A table of volume per atom and maximum atomic spin moment for crystals that contain chromium

To get a feel for how such data can be read, we start from a table of 14 crystals that contain chromium. Their volume per atom and maximum atomic spin moment were calculated with PBE in VASP. The values of mean atomic mass are not outcomes of the calculations but follow from the formula of each crystal. Keep in mind that this kind of calculation does not show whether all of these crystals can be made. Some of them are known only from theory.

```
crystal	structure	volume per atom (Å³)	mean atomic mass (u)	max. spin moment of an atom (μB)
LaCr4Al8	I4/mmm	16.03	43.29	1.13
Cr2TlAu3Pb10	C2	27.50	185.71	3.61
Sc10CrBi5	I422	24.04	96.65	2.50
ZrCr4P2	P4_2/mnm	12.93	51.59	0.00
Cr3Mo2Ge3C	P6_3/mcm	13.40	64.20	1.32
YMn4Cr4Fe4	I4/mmm	12.40	56.92	1.25
VCr3Te6	R-3	25.21	97.25	3.09
V8CrAlAu2	Pmmm	14.10	73.37	1.00
Y2MnCr5	R3m	15.54	61.59	0.00
CrGa5Fe4Co10	R-3m	11.69	60.67	2.79
ZrHf2Cr2Si3	Cmcm	16.02	79.56	0.00
Cr3SnO	P-4m2	13.50	58.14	2.72
Cr2Al3Ru2B2	P4/mmm	11.74	45.41	1.59
CrAl3O6	R3	9.06	22.89	2.80
```

For these crystals, the maximum atomic spin moment varies without any clear link to the mean atomic mass. Two crystals can be alike in one property and quite different in another. Y2MnCr5 and CrGa5Fe4Co10 have nearly the same mean atomic mass, 61.59 u and 60.67 u, but their maximum atomic spin moment differs clearly, at 0.00 μB and 2.79 μB.